**Point defects in crystals that contain aluminium: defect formation energy and gap between filled and empty levels**

For this part of the report, 14 point defects in crystals that contain aluminium were calculated with PBEsol in Quantum ESPRESSO 7.5, and their defect formation energy and gap between filled and empty levels are given in the table.

```
crystal	crystal structure	defect	defect formation energy (eV)	gap between filled and empty levels (eV)
Al6Sb5As	Pm	Sb vacancy (site 2 of 5), cell of 23 atoms	3.4	0.000
Al2GaInP4	R3m	Ga vacancy, cell of 31 atoms	4.2	0.000
ScAl2InN4	P3m1	N vacancy (next to 3 Al and 1 In), cell of 31 atoms	4.2	0.000
AlGa2N3	Cmc2_1	N vacancy (site 2 of 3), cell of 23 atoms	4.1	0.000
AlGa4InP6	P3m1	Al-on-P antisite (site 2 of 6), cell of 36 atoms	2.6	0.000
Al2Ru	Fddd	Al-on-Ru antisite, cell of 24 atoms	4.8	0.000
Al2Ga3P4N	R3m	Ga interstitial, cell of 31 atoms	0.5	0.000
AlGa5As2N4	P3m1	Al interstitial, cell of 37 atoms	0.3	0.000
Al3GaSbAs2P	Pm	As interstitial, cell of 33 atoms	2.5	0.000
Al5Sb3As2	I-4m2	Sb interstitial, cell of 31 atoms	3.1	0.000
AlInSbAs	R3m	Al-on-In antisite, cell of 28 atoms	-0.2	0.026
AlGaIn2Sb4	P-4m2	Al-on-Ga antisite, cell of 32 atoms	-0.1	0.139
AlGa3As3P	R3m	P-on-As antisite (next to 1 Al and 3 Ga), cell of 32 atoms	-0.2	0.924
Al3In4As2P5	R3m	P-on-As antisite (next to 1 Al and 3 In), cell of 42 atoms	-0.2	0.983
```

I found that a higher defect formation energy usually went together with a smaller gap between filled and empty levels. The trend was broken by the Al-on-Ga antisite in AlGaIn2Sb4 and the Al-on-In antisite in AlInSbAs: although the defect formation energy of the Al-on-Ga antisite in AlGaIn2Sb4 (−0.1 eV) was higher than that of the Al-on-In antisite in AlInSbAs (−0.2 eV), its gap between filled and empty levels (0.139 eV) was larger than that of the Al-on-In antisite in AlInSbAs (0.026 eV). The defect energies were for neutral defects, with atoms exchanged with the pure elements.